### Calculated mean nearest-neighbour distance and density for crystals that contain tungsten

This covers 14 crystals that contain tungsten. For each one the table gives mean nearest-neighbour distance and density, calculated with PBE+D3(BJ) in VASP.

<table>
<tr><th>crystal</th><th>mean nearest-neighbour distance (Å)</th><th>density (g/cm³)</th></tr>
<tr><td>ZrWSe4 (P2/m)</td><td>2.587</td><td>7.66</td></tr>
<tr><td>NbWSe4 (Pm)</td><td>2.547</td><td>8.12</td></tr>
<tr><td>Ti3W2MoSe12 (P-62m)</td><td>2.542</td><td>7.04</td></tr>
<tr><td>VW3S8 (Imm2)</td><td>2.381</td><td>6.95</td></tr>
<tr><td>WSi2 (I4/mmm)</td><td>2.594</td><td>10.02</td></tr>
<tr><td>WMoP2I2 (P-6m2)</td><td>2.611</td><td>8.35</td></tr>
<tr><td>W2TeSe3 (P-6m2)</td><td>2.571</td><td>9.69</td></tr>
<tr><td>Ta2W2TeSe7 (P3m1)</td><td>2.582</td><td>9.24</td></tr>
<tr><td>WAsBr (P-6m2)</td><td>2.629</td><td>9.78</td></tr>
<tr><td>VW3Se2S6 (P3m1)</td><td>2.414</td><td>7.44</td></tr>
<tr><td>W3MoTe8 (Pm)</td><td>2.743</td><td>9.36</td></tr>
<tr><td>Ta4WS8 (P-3m1)</td><td>2.461</td><td>8.66</td></tr>
<tr><td>VWTe2SeS (P3m1)</td><td>2.532</td><td>7.96</td></tr>
<tr><td>WMo3Se3S5 (P3m1)</td><td>2.434</td><td>6.62</td></tr>
</table>

There is a rough trend. A higher density mostly comes with a larger mean nearest-neighbour distance. W2TeSe3 and WMoP2I2 go against this. W2TeSe3 has the higher density of the two (9.69 g/cm³ against 8.35 g/cm³), but its mean nearest-neighbour distance is smaller: 2.571 Å against 2.611 Å.

There is a further exception in Ta4WS8 and ZrWSe4. Ta4WS8 has the higher density (8.66 g/cm³ against 7.66 g/cm³), but its mean nearest-neighbour distance of 2.461 Å is smaller than the 2.587 Å of ZrWSe4. Group the crystals by whether they contain sulfur. The 5 that do have a mean density of 7.53 g/cm³. The others come to 8.81 g/cm³. The highest density in the table belongs to WSi2 (10.02 g/cm³). The lowest belongs to WMo3Se3S5 (6.62 g/cm³).

Keep in mind that some of these crystals exist only on paper. The calculations do not tell us whether all of them can be made.